Band gaps, calculated with PBE in CP2K 2026.2, for 11 crystals of space group Pmm2 that contain oxygen. Values are below. Before these runs, all structures were relaxed with PBEsol. Mean atomic mass here is a formula value, not an output of the runs.

```
crystal    band gap (eV)  mean atomic mass (u)
ScTi2AuO6           1.26                 43.37
Zr3HfO8             4.23                 48.35
Hf2MoGeO8           0.00                 54.46
BaHf2SnO6           3.26                 70.90
Ti4TeO7             0.18                 35.92
ScHf2AuO6           1.48                 69.49
NaLaHf2O6           3.77                 61.49
BaCaNb2O6           0.00                 45.92
ScZr2AuO6           1.52                 52.04
HfNbPb2O6           0.00                 78.18
BaTi2SnO6           1.36                 44.78
```

Checked band gap against mean atomic mass. No clear relation in this set.

Expect the PBE band gaps to be smaller than measured ones, as they usually are.